We calculated the minimum direct gaps of 15 crystals of three elements with HSE06@PBE as implemented in GPAW, and the table that follows reports the values obtained. All calculations start from crystal structures that had been relaxed beforehand with PBE. The column giving the mean atomic mass is determined by the formula of each crystal rather than by the calculations.

| crystal | mean atomic mass (u) | minimum direct gap (eV) |
|---|---|---|
| SiGeO4 (P2_12_12) | 27.45 | 4.78 |
| Al5BP6 (Cm) | 27.63 | 2.00 |
| ZrSiO4 (I-4m2) | 30.55 | 5.20 |
| GeSiC2 (R3m) | 31.18 | 3.68 |
| K2SnF6 (P-3m1) | 34.54 | 7.42 |
| MgSnN2 (I-42d) | 42.76 | 1.97 |
| B2SbP (P3m1) | 43.59 | 1.79 |
| Ga6P5N (C222) | 48.93 | 1.50 |
| MgHfO3 (I4/mcm) | 50.16 | 3.62 |
| MgCdS2 (P3m1) | 50.21 | 2.84 |
| Al3InAs4 (P-4m2) | 61.93 | 1.74 |
| BaWO4 (I4_1/a) | 64.19 | 6.45 |
| Al2CdSe4 (spinel) | 68.89 | 2.16 |
| BaBrCl (P4/nmm) | 84.23 | 5.55 |
| PbBrF (P4/nmm) | 102.03 | 3.16 |

The values of mean atomic mass give no useful indication of the minimum direct gap within this set of crystals.